Calculations with r2SCAN in VASP 6.6.1 gave the maximum atomic spin moment and band gap on the k-point mesh shown here. The table contains 9 crystals that contain nickel. The crystal structures had been relaxed with PBE+U before these calculations. A gap below 0.1 eV counts as zero. The column with the mean atomic mass comes from the formula alone.

| crystal | max. spin moment of an atom (μB) | mean atomic mass (u) | gap on the k-point mesh (eV) |
|---|---|---|---|
| Nb2Co2NiO8 (C2/c) | 2.7 | 37.7 | 1.22 |
| MgV2Ni2O8 (P2_1/c) | 1.7 | 28.6 | 1.64 |
| Li3VNi3O8 (R-3m) | 1.2 | 25.1 | 0.00 |
| KBe3NiF9 (P-6c2) | 1.8 | 21.1 | 3.60 |
| Ni2Sn3O8 (C2) | 1.6 | 46.3 | 0.50 |
| LuNiF6 (P4_2/mcm) | 2.2 | 43.5 | 0.54 |
| Li3Fe4NiO8 (C2/m) | 4.0 | 26.9 | 0.00 |
| Mn4CoNi3O12 (C2/m) | 2.9 | 32.3 | 0.13 |
| Rb2Nb4Ni2O13 (C2/m) | 1.7 | 41.3 | 1.99 |

These data show no clear dependence of the maximum atomic spin moment on the band gap on the k-point mesh.